**Crystals of three elements: band gaps**

This table holds calculated band gaps of 9 crystals of three elements. Method: HSE06@PBE, program: GPAW. Atomic positions and cells were first relaxed with PBE. Mean atomic mass is fixed by the formula, so it is not a result of these calculations.

```
crystal              mean atomic mass (u)  band gap (eV)
Cd3HgS4 (P3m1)                         83           1.40
LiSbSe2 (Cm)                           72           0.24
Al2B3Sb5 (C2)                          70           1.19
GaSbN2 (R3m)                           55           0.83
Ga6AsP5 (Cm)                           54           1.28
NaMgAs (P6_3/mmc)                      41           1.06
AgNO3 (R3m)                            34           3.65
MgBe3O4 (Cm)                           14           7.28
AlH3O3 (P2_12_12_1)                    11           7.51
```

The band gap and the mean atomic mass tend to move in opposite directions: a larger band gap mostly comes with a lower mean atomic mass. The trend fails for Cd3HgS4 against GaSbN2. Band gap: 1.40 eV and 0.83 eV. Mean atomic mass: 83 u and 55 u. So Cd3HgS4 has the larger band gap, yet its mean atomic mass is higher. Among the 3 crystals that contain oxygen, the mean band gap is 6.15 eV. Among the others it is 1.00 eV.